Computed effective electron mass and band gap: crystals of space group R-3m that contain fluorine

Using CP2K with LDA, we computed effective electron mass and band gap for 7 crystals of space group R-3m that contain fluorine. The values follow. The column of mean atomic mass needs no calculation, since the formula fixes it.

```
crystal	electron mass (mₑ)	band gap (eV)	mean atomic mass (u)
La2SeCl2F2	0.5	2.6	66.53
Cs2CdPbF6	0.5	3.0	69.94
CdSnF4	0.5	1.9	51.19
AgHF2	0.5	1.0	36.72
CuBiF4	0.9	0.6	58.09
CuSbF4	0.9	0.6	43.55
CuAsF4	1.1	0.6	35.74
```

Crystals whose effective electron mass is larger tend to have a smaller band gap. Crystals that contain copper (3 in all) average 0.6 eV in band gap, against 2.1 eV for the remaining ones. Measured band gaps are usually larger than those from LDA.